HSEsol calculations in VASP 6.6.1 gave the band gap and ionisation energy listed here for 14 films with (100) faces. Structures come from an earlier relaxation with PBEsol.

```
crystal           crystal structure                   film  band gap (eV)  ionisation energy (eV)
SiO2(100)                    rutile                 10.5 Å           6.61                    10.0
ZrO2(100)                  P4_2/nmc                  3.6 Å           5.11                     7.2
SiGeO4(100)                 P-42_1m                  8.6 Å           4.88                     9.8
TiO2(100)                      Pbcn                  9.1 Å           3.91                     8.9
SnO2(100)                    rutile                 11.9 Å           2.89                     9.3
SiGe(100)                      Pmma        5.9 Å, H-capped           2.16                     5.2
Bi2SeO2(100)                 I4/mmm                  7.7 Å           2.11                     5.4
Si5Ge(100)                     Imm2        7.7 Å, H-capped           1.84                     5.2
Ag2Se(100)               P2_12_12_1                  9.0 Å           1.66                     5.9
In2PN(100)                        –  8 Å, P at the surface           1.60                     5.9
GaIn2As3(100)                 I-4m2                  8.4 Å           1.50                     5.3
Ga3SbAs2(100)                 I-4m2                 10.3 Å           1.15                     5.1
Sc2GeTe2Se2(100)               Imm2                  8.4 Å           1.00                     4.8
CuAgO(100)                   P4_322                  8.8 Å           0.67                     6.2
```

SiO2(100) has the largest band gap in the table, 6.61 eV, and CuAgO(100) the smallest band gap, 0.67 eV. In most cases, a crystal with a larger band gap also has a higher ionisation energy. SiGe(100) and CuAgO(100) are an exception. With 2.16 eV against 0.67 eV, SiGe(100) has the larger band gap, yet its ionisation energy of 5.2 eV is lower than the 6.2 eV of CuAgO(100).